# Table of mean nearest-neighbour distance, density of states near the Fermi level, work function and surface energy for films that contain copper

The following table holds calculated values. It gives the mean nearest-neighbour distance, density of states near the Fermi level, work function and surface energy for 6 films that contain copper. The calculations used PBE in VASP 6.6.1.

<table>
<tr><th>crystal</th><th>crystal structure</th><th>film</th><th>mean nearest-neighbour distance (Å)</th><th>DOS within 0.2 eV of the Fermi level (states/eV per atom)</th><th>work function (eV)</th><th>surface energy (J/m²)</th></tr>
<tr><td>La2CuSi(110)</td><td>P4/mmm</td><td>10.3 Å</td><td>3.01</td><td>0.792</td><td>3.05</td><td>0.7</td></tr>
<tr><td>NiCuAgSn(110)</td><td>F-43m</td><td>4.4 Å</td><td>2.62</td><td>0.627</td><td>4.20</td><td>0.8</td></tr>
<tr><td>ZnCu4(110)</td><td>I4/m</td><td>4.1 Å</td><td>2.48</td><td>0.328</td><td>4.21</td><td>1.6</td></tr>
<tr><td>Cu3AuSn4(10-10)</td><td>P-3m1</td><td>3.7 Å</td><td>2.61</td><td>0.525</td><td>4.31</td><td>0.6</td></tr>
<tr><td>Cu2Sb(100)</td><td>P4/nmm</td><td>8.1 Å</td><td>2.56</td><td>0.386</td><td>4.66</td><td>0.8</td></tr>
<tr><td>MgCu2O3(010)</td><td>Pmmn</td><td>4.8 Å</td><td>2.03</td><td>0.724</td><td>5.54</td><td>1.2</td></tr>
</table>

The table shows a tendency. The surface energy mostly falls as the mean nearest-neighbour distance grows. La2CuSi(110) and Cu3AuSn4(10-10) form an exception. La2CuSi(110) has the larger mean nearest-neighbour distance of the two, with 3.01 Å against 2.61 Å. Its surface energy, however, is higher, with 0.7 J/m² against 0.6 J/m². The highest surface energy belongs to ZnCu4(110). The lowest surface energy belongs to Cu3AuSn4(10-10).